# Crystals of space group Cmmm that contain platinum: density and mean nearest-neighbour distance

This section reports density and mean nearest-neighbour distance of 9 crystals of space group Cmmm that contain platinum, computed with SevenNet-0 in SevenNet 0.13.0. Unlike the other columns, the mean atomic mass is obtained from the formula and not computed.

```
crystal	density (g/cm³)	mean atomic mass (u)	mean nearest-neighbour distance (Å)
YbPd4Pt	12.1	132.3	2.7303
Ni2PtRu3	12.9	102.6	2.5865
Fe2CoPt	12.1	91.4	2.5792
Co2NiPt	12.6	92.9	2.5490
Al3Ni2Pt	8.3	65.6	2.5163
Mn2Co3Pt	11.0	80.3	2.4248
ZnPt3S6	7.5	84.3	2.3858
Fe2Co3Pt	11.3	80.6	2.3857
Co3PtSi8	6.0	49.7	2.3143
```

A larger mean nearest-neighbour distance mostly goes with a higher mean atomic mass in this set. The tendency does not hold for Al3Ni2Pt compared with ZnPt3S6. With a larger mean nearest-neighbour distance (2.5163 Å, against 2.3858 Å for ZnPt3S6), Al3Ni2Pt has a lower mean atomic mass, 65.6 u against 84.3 u. At the upper end of the mean nearest-neighbour distance range is YbPd4Pt with 2.7303 Å. At the lower end is Co3PtSi8 with 2.3143 Å.